## Change in volume per atom and distance to the site's neighbours of point defects in crystals that contain indium

We used MACE 0.3.16 with MACE-MPA-0 to calculate the change in volume per atom and distance to the site's neighbours of 10 point defects in crystals that contain indium, and the table summarizes what came out.

```
crystal,crystal structure,defect,change in volume (%),mean distance to neighbours (Å)
InN,zinc blende,"Fe-doped, cell of 32 atoms",-1.963,2.0159
In2CdO4,spinel,25% Mg,-2.447,2.1587
TaInO4,Cmmm,"Sn-doped, +2% biaxial strain in the (100) plane, cell of 24 atoms",-0.145,2.1634
In2AsP,R-3m,25% Si,-0.251,2.8408
ScInCu2O4,P-3m1,12.5% Zn,-0.106,1.8844
Al3In3P2N4,P3m1,11.1% Ge,2.058,2.4392
InAlN2,Cm,"S-doped, cell of 36 atoms",3.415,2.4123
Sc4InN5,R-3m,"O-doped, cell of 30 atoms",-0.134,2.3434
In5AgS8,F-43m,20% Zn,-3.048,2.5502
Al2GaInO6,P-3m1,5.56% Cl,4.751,2.3760
```

At one end of the range sits In2AsP with 25% Si, whose distance to the site's neighbours is 2.8408 Å, and at the other end sits ScInCu2O4 with 12.5% Zn, with 1.8844 Å. Sorting the crystals by distance to the site's neighbours gives no clear ordering of the change in volume per atom. For the 4 crystals that contain oxygen, the mean distance to the site's neighbours comes to 2.1456 Å, and for the rest it comes to 2.4336 Å.